For a first look at films that contain indium, the table shows the ionisation energy, surface energy, mean nearest-neighbour distance and minimum direct gap of 11 of them, as calculated with LDA in SIESTA 5.4.2.

```
crystal          crystal structure    film  ionisation energy (eV)  surface energy (J/m²)  mean nearest-neighbour distance (Å)  minimum direct gap (eV)
InN(110)               zinc blende   7.1 Å                    5.55                  1.628                                2.100                      0.8
Sc5InN6(100)                  C2/m   6.8 Å                    3.76                  1.615                                2.192                      0.7
NbInO4(001)                   P2/c  10.3 Å                    6.88                  1.594                                1.929                      2.5
In2O3(0001)                   R-3c   9.7 Å                    7.12                  1.441                                2.078                      1.5
InP(10-10)                wurtzite   7.3 Å                    5.30                  0.687                                2.490                      1.3
InAs(11-20)               wurtzite  10.7 Å                    5.13                  0.604                                2.610                      0.9
InSb(110)              zinc blende  11.4 Å                    4.60                  0.553                                2.798                      0.7
InCuSe2(110)                 I-42d   6.1 Å                    5.46                  0.527                                2.416                      1.0
InCuTe2(110)                 I-42d   8.7 Å                    4.85                  0.498                                2.578                      0.9
GaInBiSb(11-20)                R3m   4.5 Å                    4.68                  0.426                                2.686                      1.3
GaInTe5(100)                   I-4  11.9 Å                    5.28                  0.360                                2.696                      0.9
```

The largest mean nearest-neighbour distance belongs to InSb(110) (2.798 Å), and the smallest to NbInO4(001) (1.929 Å). As a general tendency, the mean nearest-neighbour distance is smaller where the surface energy is higher. The trend is not followed by InN(110) and NbInO4(001). The surface energy of InN(110) is higher (1.628 J/m², against 1.594 J/m² for NbInO4(001)), while the mean nearest-neighbour distance of InN(110), at 2.100 Å, is larger than the 1.929 Å of NbInO4(001).